**Table of degree of spin polarisation near the Fermi level and maximum atomic spin moment for crystals that contain palladium**

For 10 crystals that contain palladium, the degree of spin polarisation near the Fermi level and maximum atomic spin moment were calculated with revTPSS. The calculations were run in VASP 6.6.1, and the results are collected in the table. Prior to these calculations, the structures were relaxed with PBE. The mean atomic mass column is obtained from the formula alone, not from the calculations.

```json
[
  {"crystal": "Mn2Co3Pd3", "structure": "P-4m2", "degree of spin polarisation (%)": 52, "max. spin moment of an atom (μB)": 3.844, "mean atomic mass (u)": 76},
  {"crystal": "Mn2ZnPd", "structure": "P4/mmm", "degree of spin polarisation (%)": 36, "max. spin moment of an atom (μB)": 3.722, "mean atomic mass (u)": 70},
  {"crystal": "NiPdPt2", "structure": "Pmmm", "degree of spin polarisation (%)": 37, "max. spin moment of an atom (μB)": 0.898, "mean atomic mass (u)": 139},
  {"crystal": "MnCoPd3Pt3", "structure": "P-4m2", "degree of spin polarisation (%)": 10, "max. spin moment of an atom (μB)": 3.841, "mean atomic mass (u)": 127},
  {"crystal": "Co2Ni2PdPt3", "structure": "Pmm2", "degree of spin polarisation (%)": 61, "max. spin moment of an atom (μB)": 2.004, "mean atomic mass (u)": 116},
  {"crystal": "Fe2CoPd", "structure": "P-6m2", "degree of spin polarisation (%)": 76, "max. spin moment of an atom (μB)": 2.788, "mean atomic mass (u)": 69},
  {"crystal": "CoPd", "structure": "R-3m", "degree of spin polarisation (%)": 74, "max. spin moment of an atom (μB)": 1.956, "mean atomic mass (u)": 83},
  {"crystal": "Zr2VPd3Si3", "structure": "Amm2", "degree of spin polarisation (%)": 8, "max. spin moment of an atom (μB)": 1.091, "mean atomic mass (u)": 71},
  {"crystal": "Sr2PdIrO6", "structure": "I4/m", "degree of spin polarisation (%)": 0, "max. spin moment of an atom (μB)": 1.284, "mean atomic mass (u)": 57},
  {"crystal": "FeAuPd6", "structure": "P4/mmm", "degree of spin polarisation (%)": 37, "max. spin moment of an atom (μB)": 3.348, "mean atomic mass (u)": 111}
]
```

For Fe2CoPd, a degree of spin polarisation near the Fermi level of 76 % is calculated, which is the highest in the table. The lowest degree of spin polarisation near the Fermi level is that of Sr2PdIrO6, 0 %. Between degree of spin polarisation near the Fermi level and maximum atomic spin moment, no clear connection can be made out for these crystals.